The electron affinity, ionisation energy and minimum direct gap of 8 films that contain antimony are collected here. Each value is the result of a calculation with HSE06@PBE in GPAW. The crystal structures were relaxed beforehand with PBE.

| crystal | crystal structure | film | electron affinity (eV) | ionisation energy (eV) | minimum direct gap (eV) |
|---|---|---|---|---|---|
| Bi2Sb2Te3Se3(010) | Cm | 4.2 Å | 3.3 | 5.63 | 2.378 |
| SrLiSbS3(010) | P2_1/c | 12.4 Å | 3.6 | 5.56 | 2.027 |
| Ga4SbAsP2(100) | – | 8 Å, Sb at the surface | 3.5 | 5.52 | 2.303 |
| NaSbSeS(11-20) | R3m | 6.1 Å | 3.8 | 5.15 | 1.389 |
| AlGa2SbAs2(010) | Imm2 | 18.8 Å | 3.9 | 5.04 | 1.111 |
| InAlSb2(11-20) | R3m | 9.1 Å | 3.7 | 5.00 | 1.489 |
| GaSb(110) | – | 13 Å, Sb at the surface | 3.9 | 4.75 | 0.999 |
| In2SbAs(10-10) | – | 8 Å, Sb at the surface | 3.8 | 4.52 | 0.737 |

There is a broad trend in the table. A larger minimum direct gap tends to go with a smaller electron affinity, though not in every case. AlGa2SbAs2(010) and In2SbAs(10-10) go against this. Although AlGa2SbAs2(010) has the larger minimum direct gap of the two (1.111 eV and 0.737 eV), its electron affinity of 3.9 eV is larger than the 3.8 eV of In2SbAs(10-10).